**Mean nearest-neighbour distance, density and band gap calculated for crystals that contain magnesium**

Here we turn to 10 crystals that contain magnesium, whose mean nearest-neighbour distance, density and band gap were calculated with PBE. All calculations were made in SIESTA 5.4.2, and the table below sets out the results.

\begin{tabular}{lrrr}
\hline
crystal & mean nearest-neighbour distance (Å) & density (g/cm³) & band gap (eV) \\
\hline
Mg3Cd (P6\_3/mmc) & 3.1042 & 3.570 & 0.0 \\
LiMg (WC type) & 3.0967 & 1.226 & 0.0 \\
Mg4AgBi2Sb3 (Pm) & 2.9350 & 5.531 & 0.0 \\
MgCu2 (cubic Laves) & 2.6300 & 5.779 & 0.0 \\
MgHg4S5 (R3m) & 2.5430 & 6.387 & 0.2 \\
MgNi4Si (P-6m2) & 2.3633 & 6.764 & 0.0 \\
MgCdO2 (P4/mmm) & 2.2943 & 5.792 & 0.3 \\
MgMoN2 (P6\_3/mmc) & 2.1440 & 6.196 & 0.7 \\
MgTiO3 (I4/mcm) & 2.0035 & 3.731 & 2.1 \\
Mg2SiSnO6 (R3) & 1.9086 & 4.616 & 3.0 \\
\hline
\end{tabular}

The largest mean nearest-neighbour distance in the table belongs to Mg3Cd (3.1042 Å), the smallest to Mg2SiSnO6 (1.9086 Å). On the whole, the mean nearest-neighbour distance is smaller where the band gap is larger. This is a tendency, not a strict law. Compare MgHg4S5 with MgNi4Si. The band gap is 0.2 eV for MgHg4S5 and 0.0 eV for MgNi4Si, so that of MgHg4S5 is larger. Even so, the mean nearest-neighbour distance of MgHg4S5, 2.5430 Å, is larger than that of MgNi4Si, 2.3633 Å. It is worth remembering that PBE usually underestimates band gaps compared with measurement.